How crystals of space group P-4m2 compare in density of states near the Fermi level and Fermi velocity

For 8 crystals of space group P-4m2, we calculated the density of states near the Fermi level and Fermi velocity. The calculations used r2SCAN and were carried out in VASP 6.6.1. A separate method, PBE, was used to relax the structures first.

| crystal | DOS within 0.2 eV of the Fermi level (states/eV per atom) | mean Fermi velocity (×10⁵ m/s) |
|---|---|---|
| MgCuS2 | 0.8 | 2.55 |
| ZnCuS2 | 0.7 | 3.25 |
| NbSiC2 | 0.7 | 3.38 |
| TaSiC2 | 0.5 | 4.02 |
| Ti2HF | 0.5 | 2.21 |
| Zr2HF | 0.5 | 3.50 |
| Cu2SeO | 0.4 | 4.64 |
| GePb2C | 0.3 | 4.12 |

At the top of the density of states near the Fermi level scale sits MgCuS2, with 0.8 states/eV per atom. At the bottom sits GePb2C, with 0.3 states/eV per atom. Crystals with a higher density of states near the Fermi level tend to have a lower Fermi velocity. NbSiC2 and Ti2HF go against this tendency. NbSiC2 has the higher density of states near the Fermi level, 0.7 states/eV per atom against 0.5 states/eV per atom. Yet its Fermi velocity is higher, 3.38 ×10⁵ m/s against 2.21 ×10⁵ m/s.